Density and mean nearest-neighbour distance across crystals of space group C2/m

Using MACE 0.3.16 with MACE-MPA-0, we obtained the density and mean nearest-neighbour distance of 17 crystals of space group C2/m, listed in the table below. The mean atomic mass listed here is derived from the formula rather than calculated.

```
crystal      density (g/cm³)  mean atomic mass (u)  mean nearest-neighbour distance (Å)
Y2Ti2O7                  3.8                 35.05                                1.923
FeNi2B3                  7.2                 34.28                                1.947
Li2Al3AgO6               4.3                 24.89                                1.996
Mg9Zn2CdO12              4.5                 27.25                                2.105
Sr2RuPbO6                7.0                 57.95                                2.181
Ti2Ta3C5                10.8                 69.86                                2.193
Co5Si3Ge2                7.8                 52.42                                2.350
TaNbP2                   8.6                 83.95                                2.466
Co4Ru                    9.6                 67.36                                2.482
Ni12PdPt2               11.0                 80.06                                2.493
Ge2Sn                    5.4                 87.99                                2.541
NbAsP                    6.4                 66.27                                2.557
MoAs2                    7.9                 81.93                                2.573
Y2AlSi2Pb                5.8                 78.03                                2.788
GaBiTe3                  6.9                132.30                                2.867
Sn6As3I2Cl               5.6                102.19                                3.016
KTlPb2I6                 5.3                141.93                                3.319
```

The density and the mean atomic mass show no clear relation in this table. Among the 4 crystals that contain oxygen, the density averages 4.9 g/cm³. Outside this group the average is 7.6 g/cm³. For Ge2Sn the density is 5.4 g/cm³ and the mean atomic mass 87.99 u. For KTlPb2I6 the values are 5.3 g/cm³ and 141.93 u, close in the first and clearly different in the second. At the top of the density range stands Ni12PdPt2 with 11.0 g/cm³. At the bottom stands Y2Ti2O7 with 3.8 g/cm³.